Calculated surface energy and mean nearest-neighbour distance for films that contain copper

For 17 films that contain copper, surface energy and mean nearest-neighbour distance were calculated with PBE in VASP. The table sums up what came out.

| crystal | crystal structure | film | surface energy (J/m²) | mean nearest-neighbour distance (Å) |
|---|---|---|---|---|
| CuSbS2(010) | Pnma | 5.7 Å | 0.3 | 2.2987 |
| NiCuTe2(10-10) | P-3m1 | 10.8 Å | 0.4 | 2.6151 |
| ZrInCuBi(100) | P4/nmm | 8.4 Å | 0.4 | 2.7869 |
| Sr2CuO4(001) | I4/mmm | 6.2 Å | 0.5 | 2.1380 |
| InCuO2(11-20) | P3m1 | 7.0 Å | 0.5 | 1.9916 |
| MgCu2O3(100) | Pmmn | 8.1 Å | 0.7 | 1.9063 |
| CuAu4(001) | C2/m | 5.8 Å | 0.7 | 2.6626 |
| TiCuSb(10-10) | P6_3/mmc | 7.8 Å | 0.7 | 2.6657 |
| Cu2AuPdSn2(100) | I4mm | 6.0 Å | 0.8 | 2.6676 |
| Al6Cu(100) | C2/m | 4.4 Å | 1.0 | 2.5966 |
| Al3Cu2(10-11) | R-3m | 4.9 Å | 1.1 | 2.4746 |
| LaAl3Cu(100) | I4mm | 4.3 Å | 1.3 | 2.6222 |
| CuPt3(110) | Pmmm | 9.0 Å | 1.4 | 2.7001 |
| AlNiCu2(11-20) | P3m1 | 5.3 Å | 1.5 | 2.4237 |
| CoCu2(001) | I4/mmm | 16.8 Å | 1.5 | 2.4929 |
| Cu4Pt(001) | Immm | 13.2 Å | 1.6 | 2.5435 |
| NiCu2(100) | C2/m | 11.4 Å | 1.9 | 2.4690 |

The mean nearest-neighbour distance is largest for ZrInCuBi(100), at 2.7869 Å, and smallest for MgCu2O3(100), at 1.9063 Å. Knowing the surface energy of a crystal here tells you little about its mean nearest-neighbour distance.